### Band gap and volume per atom across crystals of space group P4mm that contain oxygen

The table lists the band gap and volume per atom of 7 crystals of space group P4mm that contain oxygen, calculated with PBE in VASP.

| crystal | band gap (eV) | volume per atom (Å³) |
|---|---|---|
| VInAg2O5 | 0.00 | 13.86 |
| SrTiO3 | 1.84 | 12.32 |
| AuAsO2 | 0.00 | 14.36 |
| Zr2Ge2SeO | 0.00 | 17.43 |
| RbNbO3 | 1.62 | 16.99 |
| BaHfSO2 | 2.82 | 20.12 |
| BaCaTiNbO6 | 0.00 | 13.03 |

The volume per atom is largest for BaHfSO2 (20.12 Å³) and smallest for SrTiO3 (12.32 Å³). The volume per atom does not follow the band gap in any clear way here.

Whether every crystal listed can be made is not settled by these calculations. Some are known only on paper.